## Density, lattice parameter a, band gap and formation energy of crystals with the zinc-blende structure

Below are the density, lattice parameter a, band gap and formation energy of 11 crystals with the zinc-blende structure. All values were calculated with SCAN using VASP.

| crystal | density (g/cm³) | a (Å) | band gap (eV) | formation energy (eV/atom) |
|---|---|---|---|---|
| AlN | 3.276 | 4.3639 | 3.9 | -1.6879 |
| LiI | 3.404 | 6.3922 | 5.0 | -1.5014 |
| InI | 3.328 | 7.8428 | 2.3 | -0.4433 |
| YSe | 4.325 | 6.3644 | 0.0 | -1.5693 |
| AlSb | 4.201 | 6.1731 | 1.4 | -0.2105 |
| InAs | 5.582 | 6.0890 | 0.0 | -0.3269 |
| ZnN | 5.692 | 4.5248 | 0.0 | 0.5048 |
| MgSe | 3.296 | 5.9259 | 3.3 | -1.4421 |
| AlAs | 3.710 | 5.6718 | 1.7 | -0.6026 |
| CoN | 6.470 | 4.2149 | 0.0 | 0.0806 |
| AlP | 2.356 | 5.4668 | 1.9 | -0.7514 |

The formation energy is highest for ZnN and lowest for AlN, with values of 0.5048 eV/atom and -1.6879 eV/atom. On the whole, the density follows the formation energy upward, although some crystals may not fit the trend. InI and YSe go against this. The formation energy of InI is higher (-0.4433 eV/atom versus -1.5693 eV/atom), but its density, 3.328 g/cm³, is lower than the 4.325 g/cm³ of YSe. Here is the formation energy along one group: AlN -1.6879 eV/atom, AlP -0.7514 eV/atom, AlAs -0.6026 eV/atom, AlSb -0.2105 eV/atom. It increases at every step.